The change in volume per atom, maximum gap near the Fermi level and distance to the site's neighbours of 15 point defects in crystals that contain oxygen are given in the table below. None of these values is measured: each was calculated with PBE in VASP.

```
crystal     crystal structure                                                              defect  change in volume (%)  max. gap near the Fermi level (eV)  mean distance to neighbours (Å)
CdSO4                  Pmn2_1                                          Li-doped, cell of 24 atoms                  -2.2                                 3.4                           2.2447
Zr3HfO8                 I-42m                                                            16.7% Bi                   3.1                                 3.1                           2.2127
NaNO3                    R-3c                                          Ca-doped, cell of 40 atoms                   0.2                                 2.9                           2.3842
RbLaO2                   R-3m                                           P-doped, cell of 28 atoms                   4.6                                 2.1                           2.9728
ZrTi2Pb3O9               Pmm2                                                             5.56% N                   2.4                                 2.1                           2.0834
InHO2                  Pmn2_1                                          Zr-doped, cell of 32 atoms                   2.4                                 2.0                           2.1574
ZnCdW2O8                   P2                                                             6.25% N                   1.3                                 1.8                           2.1989
Mg2CdO3                  Immm                                                             6.67% F                   2.2                                 1.4                           2.3692
MgZn2O3                Cmc2_1                                          Br-doped, cell of 24 atoms                   7.4                                 1.2                           2.4896
SiSn3O8                   R-3                                           N-doped, cell of 24 atoms                   0.6                                 0.9                           2.0531
ZnO                  wurtzite                                                            12.5% Al                  -0.4                                 0.8                           1.8223
Ta3SbO10                   Pm                                                               10% N                   0.7                                 0.7                           2.0513
Cu2O                     Cmme  N-doped, +2.4% biaxial strain in the (110) plane, cell of 24 atoms                  -0.7                                 0.4                           1.8235
WMoO6                    P4mm  V-doped, −1.5% biaxial strain in the (001) plane, cell of 32 atoms                   0.8                                 0.2                           1.8216
Li2IrReO6                 R-3                                                              25% Zn                   2.0                                 0.2                           1.9353
```

Although the distance to the site's neighbours of Ca-doped NaNO3 (2.3842 Å) is very close to that of Mg2CdO3 with 6.67% F (2.3692 Å), the maximum gap near the Fermi level is quite different: 2.9 eV against 1.4 eV. Broadly speaking, the distance to the site's neighbours and the maximum gap near the Fermi level rise together, though there are some exceptions. Br-doped MgZn2O3 and ZrTi2Pb3O9 with 5.56% N are a case where the tendency fails, since Br-doped MgZn2O3 has the larger distance to the site's neighbours (2.4896 Å compared with 2.0834 Å) but a maximum gap near the Fermi level that is smaller (1.2 eV compared with 2.1 eV).